### Mean nearest-neighbour distance, net spin moment per atom and density for a set of crystals that contain vanadium

For 9 crystals that contain vanadium I computed mean nearest-neighbour distance, net spin moment per atom and density at the LDA level in CP2K 2026.2. The table gives the values. Unlike the other values, the mean atomic mass follows from the formula alone.

| crystal | structure | mean nearest-neighbour distance (Å) | net moment per atom (μB) | mean atomic mass (u) | density (g/cm³) |
|---|---|---|---|---|---|
| MgVS2 | C2/m | 2.4745 | 0.00 | 34.84 | 3.7 |
| VF2 | rutile | 2.0191 | 1.00 | 29.65 | 4.3 |
| VCdO3 | Cmcm | 1.8432 | 0.18 | 42.27 | 4.5 |
| NaVSe2 | R-3m | 2.6265 | 0.50 | 57.97 | 4.9 |
| VO2 | P4_2/mnm | 1.8817 | 0.31 | 27.65 | 4.9 |
| VBr2 | CdI2 type | 2.5749 | 1.00 | 70.25 | 5.0 |
| VAsCl | P3m1 | 2.3846 | 0.25 | 53.77 | 5.1 |
| MgVSe2 | C2/m | 2.6186 | 0.00 | 58.30 | 5.2 |
| VGe2SbTe5 | P3m1 | 2.8329 | 0.23 | 106.22 | 6.6 |

Of all the crystals, VGe2SbTe5 has the largest mean nearest-neighbour distance, at 2.8329 Å, and VCdO3 has the smallest, at 1.8432 Å. Sorting by mean nearest-neighbour distance shows a tendency: the crystals with a larger mean nearest-neighbour distance mostly have a higher mean atomic mass.

VF2 and VCdO3 are an exception. VF2 has the larger mean nearest-neighbour distance (2.0191 Å against 1.8432 Å). Yet its mean atomic mass is lower, at 29.65 u against 42.27 u. Likewise, NaVSe2 does not follow the tendency when compared with VBr2. With 2.6265 Å it has the larger mean nearest-neighbour distance (against 2.5749 Å for VBr2), while its mean atomic mass is lower than that of VBr2, at 57.97 u versus 70.25 u.